# Volume per atom and density of crystals of three elements

The volume per atom and density shown here for 11 crystals of three elements were obtained by calculation, with CHGNet 0.3.0 as the method and the chgnet package as the program. The mean atomic mass in the table is taken from the formula rather than from the calculations.

| crystal | structure | volume per atom (Å³) | mean atomic mass (u) | density (g/cm³) |
|---|---|---|---|---|
| NbSi6C7 | R3m | 11.0 | 24.68 | 3.7 |
| FeAl2O4 | spinel | 10.0 | 24.83 | 4.1 |
| MnSeO4 | Cmcm | 13.9 | 32.98 | 3.9 |
| Mn3TeO6 | R-3 | 12.6 | 38.84 | 5.1 |
| Y3InN4 | Cmmm | 14.5 | 54.70 | 6.3 |
| TaNb3C4 | P-6m2 | 13.4 | 63.46 | 7.9 |
| Pd4SiGe | P-6m2 | 15.0 | 87.73 | 9.7 |
| Fe2BiP | P-6m2 | 16.2 | 87.91 | 9.0 |
| In3Ni2Pd | Cmmm | 18.7 | 94.71 | 8.4 |
| Cd4HgSe5 | P3m1 | 30.1 | 104.51 | 5.8 |
| Ir2RuW | Pmm2 | 14.7 | 167.34 | 18.9 |

There is a tendency here: where the volume per atom is larger, the mean atomic mass is mostly higher as well. One exception is Fe2BiP compared with Ir2RuW. Although the volume per atom of Fe2BiP is larger, at 16.2 Å³ against 14.7 Å³, its mean atomic mass of 87.91 u is lower than the 167.34 u of Ir2RuW. Of all the crystals listed, Cd4HgSe5 has the largest volume per atom (30.1 Å³) and FeAl2O4 the smallest (10.0 Å³).